Here are calculated values for 17 crystals of space group P3m1, covering Poisson's ratio, volume per atom and longitudinal speed of sound, obtained with PET-MAD-S 1.6 using UPET 0.3.1.

```
crystal      Poisson's ratio  volume per atom (Å³)  longitudinal speed of sound (km/s)
B3SbAsP                 0.18                 14.40                                7.49
SiGe                    0.25                 21.39                                6.00
InBAsP                  0.26                 19.33                                5.45
Al6PN5                  0.27                 11.68                                9.56
AlGa3In2Sb6             0.27                 31.00                                3.84
HfTiPC                  0.28                 13.88                                5.91
VSiC2                   0.28                 10.92                                9.50
Nb4CS3                  0.29                 14.80                                6.67
Ga3As2N                 0.29                 18.79                                5.04
Zn4TeSeS2               0.29                 22.52                                4.57
Ga2InAsN2               0.31                 16.25                                5.40
Zn2Cd3HgTe6             0.35                 32.98                                3.11
Hg4Se3S                 0.36                 28.88                                2.96
TaVGe                   0.37                 16.15                                4.70
Hg6SeS5                 0.39                 26.73                                3.04
Cu6TeSeS4               0.40                 18.77                                4.51
Ca2BiCl                 0.41                 34.97                                2.87
```

- There is a general tendency for the volume per atom to be smaller where the longitudinal speed of sound is higher, with some exceptions.
- This does not hold for SiGe and TaVGe: the longitudinal speed of sound of SiGe is higher (6.00 km/s compared with 4.70 km/s), but its volume per atom is larger, 21.39 Å³ against 16.15 Å³.
- For the 3 crystals that contain mercury, the mean longitudinal speed of sound is 3.04 km/s. The rest of the table averages 5.82 km/s.

Calculations like these do not tell us whether all of these crystals can actually be made, and some of them exist only on paper.